## Calculated net spin moment per atom and density of states near the Fermi level of crystals that contain tin

For 6 crystals that contain tin we compute the net spin moment per atom and density of states near the Fermi level with r2SCAN in VASP. The table gives the values.

```
crystal  structure  net moment per atom (μB)  DOS within 0.2 eV of the Fermi level (states/eV per atom)
TiSnH6       Fm-3m                      0.25                                                       0.80
MnRu2Sn    Heusler                      0.80                                                       0.79
MnRuSn4       I422                      0.56                                                       0.43
MnFeSn4       I422                      0.87                                                       0.54
CuRu2Sn    Heusler                      0.36                                                       0.97
V3Ge4Sn      P-43m                      0.37                                                       0.79
```

The density of states near the Fermi level is highest for CuRu2Sn, at 0.97 states/eV per atom, and lowest for MnRuSn4, at 0.43 states/eV per atom. Sorting by density of states near the Fermi level, we find that the net spin moment per atom mostly falls as the density of states near the Fermi level rises.

MnRu2Sn departs from this tendency. Its density of states near the Fermi level is higher than that of MnRuSn4 (0.79 states/eV per atom against 0.43 states/eV per atom), but its net spin moment per atom is larger (0.80 μB against 0.56 μB). The density of states near the Fermi level barely separates TiSnH6 (0.80 states/eV per atom) from MnRu2Sn (0.79 states/eV per atom), while the net spin moment per atom does: 0.25 μB against 0.80 μB.